Density and lattice parameter a across a set of crystals of space group P6/mmm that contain zinc

VASP was used with PBE to calculate density and lattice parameter a. The calculations cover 9 crystals of space group P6/mmm that contain zinc. The table below gives the results. The mean atomic mass is not a calculated result. It follows directly from the chemical formula.

\begin{tabular}{lrrr}
\hline
crystal & density (g/cm³) & a (Å) & mean atomic mass (u) \\
\hline
LiZn3B & 5.07 & 5.311 & 42.78 \\
ScZn5 & 6.33 & 5.184 & 61.98 \\
Cs2Zn3SN2 & 3.51 & 6.298 & 65.25 \\
YZn5 & 6.69 & 5.322 & 69.30 \\
LaZn5 & 6.98 & 5.462 & 77.63 \\
PrZn5 & 7.17 & 5.415 & 77.97 \\
CaZn2Pd3 & 7.44 & 5.618 & 81.68 \\
ErZn5 & 7.83 & 5.344 & 82.36 \\
YZn4Au & 8.51 & 4.420 & 91.23 \\
\hline
\end{tabular}

The density ranges from 3.51 g/cm³ for Cs2Zn3SN2 to 8.51 g/cm³ for YZn4Au. Sorting by mean atomic mass gives a rough picture of the density. Crystals with a higher mean atomic mass mostly also have a higher density. Cs2Zn3SN2 and LiZn3B are an example of an exception. Although the mean atomic mass of Cs2Zn3SN2 is higher, at 65.25 u against 42.78 u, its density is lower, at 3.51 g/cm³ against 5.07 g/cm³. More room per atom explains why Cs2Zn3SN2 is less dense than LiZn3B. The volume per atom is 30.85 Å³ for Cs2Zn3SN2 and 14.01 Å³ for LiZn3B. This outweighs the heavier atoms of Cs2Zn3SN2.

PBE usually gives volumes slightly larger than measured ones. The densities are therefore slightly too low.